Crystals of space group P4/mmm, calculated mean nearest-neighbour distance and density

Mean nearest-neighbour distance and density were calculated for 10 crystals of space group P4/mmm with PET-OMAD-S+D3(BJ) in UPET and are collected below.

| crystal | mean nearest-neighbour distance (Å) | density (g/cm³) |
|---|---|---|
| CsPbBr2Cl | 3.0695 | 4.765 |
| SrCaPBr | 2.9429 | 3.805 |
| CsRbSn2Cl6 | 2.9353 | 3.457 |
| Cs2NaLaBr2Cl4 | 2.8854 | 3.477 |
| BaSrZr2O6 | 2.2268 | 5.935 |
| Sr2ZrTiO6 | 2.1251 | 5.381 |
| Sc3AlN4 | 2.1082 | 4.399 |
| TaAlPb2O6 | 2.0689 | 9.995 |
| NbAlPb2O6 | 2.0686 | 8.784 |
| LaLuAl2O6 | 2.0028 | 7.564 |

In most rows a higher density goes with a smaller mean nearest-neighbour distance. Counterexample: density of CsPbBr2Cl is higher than that of Cs2NaLaBr2Cl4 (4.765 g/cm³, 3.477 g/cm³), yet the mean nearest-neighbour distance of CsPbBr2Cl is larger (3.0695 Å, 2.8854 Å). Mean density: 7.532 g/cm³ for the 5 crystals that contain oxygen, 3.981 g/cm³ for the others.